7 point defects in crystals that contain oxygen. Columns: distance to the site's neighbours, change in volume per atom and density of states near the Fermi level. Values calculated with HISS, run in the unnamed code.

```
crystal   crystal structure                      defect  mean distance to neighbours (Å)  change in volume (%)  DOS within 0.4 eV of the Fermi level (states/eV per atom)
CdO               rock salt  As-doped, cell of 32 atoms                            2.553                 4.597                                                       0.22
Sr2RuO4              I4/mmm                      25% Cl                            2.484                32.584                                                       0.10
RuO2                   Pa-3                      25% Bi                            2.315                14.724                                                       0.16
Ti2O              CdI2 type                       25% N                            2.090                 0.237                                                       0.21
NbO                   Pm-3m                     4.17% W                            2.055                -0.294                                                       0.24
Sr2Cu3O5               Cmmm   N-doped, cell of 40 atoms                            1.865                -1.608                                                       0.13
IrO2                 rutile                    12.5% Se                            1.823                -0.560                                                       0.19
```

In most rows a larger change in volume per atom goes with a larger distance to the site's neighbours. Sr2RuO4 with 25% Cl vs As-doped CdO: the change in volume per atom of Sr2RuO4 with 25% Cl is larger (32.584 % vs 4.597 %), its distance to the site's neighbours smaller (2.484 Å vs 2.553 Å). Contrary to the trend. Of all entries, Sr2RuO4 with 25% Cl has the largest change in volume per atom and N-doped Sr2Cu3O5 the smallest (32.584 % and -1.608 %).